With the unnamed code, the maximum gap near the Fermi level, distance to the site's neighbours and change in volume per atom were computed at the r2SCAN+rVV10 level for 10 point defects in crystals that contain silver, which are collected in the following table.

```
crystal     crystal structure                      defect  max. gap near the Fermi level (eV)  mean distance to neighbours (Å)  change in volume (%)
AgBC4N4                 P-43m  Al-doped, cell of 40 atoms                                4.25                             1.95                   5.4
AlAgO2                 Pna2_1  Pb-doped, cell of 32 atoms                                1.32                             2.15                   4.3
AgGaS2                  I-42d  Cd-doped, cell of 32 atoms                                1.49                             2.50                   1.5
Cs2YAgF6                Fm-3m  Cd-doped, cell of 40 atoms                                2.63                             2.45                   1.4
AlAgS2                   P3m1                    5.56% Se                                2.24                             2.48                   0.9
Mg2InAgTe4              I-42m  Sc-doped, cell of 40 atoms                                1.81                             2.78                   0.0
ZnAg2I4                Pmn2_1  Fe-doped, cell of 28 atoms                                0.90                             2.63                   0.0
SrAgBiSe3              P2_1/m  Sb-doped, cell of 24 atoms                                1.12                             2.90                  −0.7
AgBiAsI                   R3m                     14.3% S                                0.39                             2.85                  −1.1
AgInTe2                 I-42d  Zn-doped, cell of 32 atoms                                0.63                             2.64                  −1.8
```

The maximum gap near the Fermi level and the change in volume per atom largely increase together: the larger the change in volume per atom, the larger the maximum gap near the Fermi level in most cases. One deviation is found for Pb-doped AlAgO2 and AlAgS2 with 5.56% Se. The change in volume per atom is 4.3 % for Pb-doped AlAgO2 and 0.9 % for AlAgS2 with 5.56% Se, while the maximum gap near the Fermi level is 1.32 eV and 2.24 eV, so the maximum gap near the Fermi level of Pb-doped AlAgO2 is smaller despite its larger change in volume per atom. Among the listed crystals, the maximum gap near the Fermi level of Al-doped AgBC4N4 is largest and that of AgBiAsI with 14.3% S is smallest, with 4.25 eV and 0.39 eV respectively.